## Calculated densities of states near the Fermi level of crystals of space group I4/mmm

Listed below are the densities of states near the Fermi level of 8 crystals of space group I4/mmm. The numbers come from calculations with LDA as the method and GPAW as the code. The structures used here had been relaxed beforehand with a different method, rev-vdW-DF2. No calculation enters the mean atomic mass, which follows from the composition given by each formula.

```
crystal   mean atomic mass (u)  DOS within 0.2 eV of the Fermi level (states/eV per atom)
WSi2                        80                                                        0.1
ZnSn2Se3                    90                                                        0.1
WGe2                       110                                                        0.3
Ge2Sn                       88                                                        0.5
WP2                         82                                                        0.6
NiPb2N2                    100                                                        0.7
WAs2                       111                                                        0.7
Ti2Te2C                     73                                                        0.8
```

In these data the mean atomic mass does not follow the density of states near the Fermi level in any evident way.